**Longitudinal speed of sound, elastic constant C13 and heat capacity at 300 K across crystals of two elements**

We look at 9 crystals of two elements. Their longitudinal speed of sound, elastic constant C13 and heat capacity at 300 K were calculated with PET-OMAD-S. The code was UPET.

| crystal | longitudinal speed of sound (km/s) | C13 (GPa) | isobaric heat capacity at 300 K (J/(K·mol of atoms)) |
|---|---|---|---|
| SiGe (P-3m1) | 5.9 | 33.7 | 21.7 |
| MgS (wurtzite) | 6.1 | 44.5 | 22.2 |
| Ni4Mo (I4/m) | 6.0 | 193.1 | 23.4 |
| MgTe (R3m) | 3.7 | 27.3 | 23.5 |
| IrRu (WC type) | 5.9 | 217.4 | 23.7 |
| ZnSe (wurtzite) | 4.4 | 36.7 | 23.9 |
| TaRh (P4/mmm) | 4.7 | 187.0 | 24.5 |
| ScAg4 (I4/m) | 4.2 | 96.7 | 24.6 |
| CdPt (WC type) | 3.8 | 129.4 | 24.9 |

The longitudinal speed of sound ranges from 3.7 km/s for MgTe to 6.1 km/s for MgS. Heat capacity at 300 K and longitudinal speed of sound tend to move in opposite directions. Where the heat capacity at 300 K is higher, the longitudinal speed of sound is usually lower. Compare TaRh with MgTe. TaRh has the higher heat capacity at 300 K: 24.5 J/(K·mol of atoms) against 23.5 J/(K·mol of atoms). Its longitudinal speed of sound is higher, though: 4.7 km/s against 3.7 km/s.